### Young's modulus, elastic constant C13, volume per atom and elastic constant C11 of crystals that contain zinc

What this table holds is the Young's modulus, elastic constant C13, volume per atom and elastic constant C11 of 8 crystals that contain zinc. None of it is measured: every value comes from PET-OMat-S calculations run in UPET.

\begin{tabular}{lrrrrr}
\hline
crystal & structure & Young's modulus (GPa) & C13 (GPa) & volume per atom (Å³) & C11 (GPa) \\
\hline
ZnPd4Pb & P-6m2 & 60.36 & 74 & 16.79 & 175.5 \\
Zn2Be2SeS3 & P3m1 & 98.35 & 41 & 18.12 & 122.2 \\
ZnAlSbSe & R3m & 66.37 & 27 & 27.10 & 84.2 \\
Zn8Te3Se4S & P3m1 & 60.55 & 29 & 25.39 & 82.5 \\
ZnSiSb2 & I-42d & 76.89 & 36 & 28.35 & 78.1 \\
BaSrZnAs2 & P3m1 & 45.29 & 22 & 30.16 & 63.3 \\
Sr2Zn5Cd5 & P-6m2 & 41.15 & 35 & 22.74 & 55.3 \\
K6ZnTe4 & P6\_3mc & 18.30 & 11 & 40.26 & 27.4 \\
\hline
\end{tabular}

Looking across the table, a larger volume per atom tends to come with a lower elastic constant C11. An exception is ZnAlSbSe: its volume per atom is larger than that of Sr2Zn5Cd5 (27.10 Å³ against 22.74 Å³), yet its elastic constant C11 is higher (84.2 GPa against 55.3 GPa). ZnPd4Pb comes out with the highest elastic constant C11 in the table, 175.5 GPa, while K6ZnTe4 has the lowest, 27.4 GPa. Calculations like these can't show whether every one of these crystals can be made, and some are known only on paper.